**Films with (111) faces, minimum direct gap and ionisation energy**

I calculated the minimum direct gap and ionisation energy of 8 films with (111) faces with r2SCAN in GPAW, and the table below lists the results. Before these calculations I relaxed the structures with PBE.

```
crystal     crystal structure                    film  minimum direct gap (eV)  ionisation energy (eV)
CsRbS(111)                  –  9 Å, Cs at the surface                    2.217                     2.5
Rb2S(111)                   –  9 Å, Rb at the surface                    2.330                     3.0
RbKS(111)                   –   9 Å, K at the surface                    2.493                     3.4
C(111)                diamond        14.4 Å, H-capped                    3.051                     3.5
Li2O(111)        antifluorite                  16.0 Å                    3.436                     4.1
RbNaS(111)                  –  9 Å, Na at the surface                    2.301                     4.3
SrH2(111)            fluorite                  10.2 Å                    3.394                     4.4
Ge(111)               diamond        10.0 Å, H-capped                    0.601                     4.7
```

The largest minimum direct gap here belongs to Li2O(111), at 3.436 eV. At the other end is Ge(111), with 0.601 eV. Knowing the ionisation energy of a crystal in this table tells me little about its minimum direct gap.